A table of surface energy and band gap for films that contain lithium

Here we have 20 films that contain lithium, and for each one the table lists the surface energy and band gap, all calculated with PBEsol in FLEUR MaX-R8.1.

```
crystal,crystal structure,film,surface energy (J/m²),band gap (eV)
Li3Au(110),Fm-3m,13.2 Å,0.69,0.000
LiCl(001),rock salt,7.7 Å,0.18,5.903
LiSc(110),P4/mmm,12.5 Å,0.93,0.000
Li3N(11-20),P6/mmm,12.6 Å,0.90,0.735
Li3Sb(110),Fm-3m,11.5 Å,0.63,0.866
LiSbTe2(10-10),P-3m1,11.1 Å,0.37,0.757
Li3Ag(110),Fm-3m,9.1 Å,0.65,0.000
Li2Se(111),antifluorite,13.7 Å,0.34,3.104
LiAg2Br3(010),Cmmm,8.4 Å,0.17,0.849
NaLiCl2(11-20),R-3m,11.3 Å,0.32,4.782
Li3In2(10-11),R-3m,11.7 Å,0.78,0.000
LiCuO2(100),C2/m,12.5 Å,0.25,0.245
Li3Bi(0001),P6_3/mmc,12.7 Å,0.37,0.692
LiCdAg2(110),Heusler,9.1 Å,0.88,0.000
Li2ZnGe(110),F-43m,10.8 Å,0.78,0.000
LiAg2Sn(110),Heusler,4.6 Å,0.72,0.000
Li4NCl(11-20),R-3m,7.2 Å,0.58,1.488
LiZr(100),P4/nmm,6.0 Å,1.23,0.000
Li4PCl(11-20),R-3m,10.5 Å,0.42,1.212
LiPd(110),CsCl type,10.4 Å,1.18,0.000
```

The 4 crystals that contain chlorine have a mean band gap of 3.346 eV, and the rest a mean of 0.453 eV. On the whole, surface energy and band gap pull in opposite directions, in the sense that crystals whose surface energy is higher mostly have a smaller band gap. One exception is Li3N(11-20) against Li3Ag(110): Li3N(11-20) has the higher surface energy (0.90 J/m² against 0.65 J/m²), yet its band gap is larger, 0.735 eV against 0.000 eV.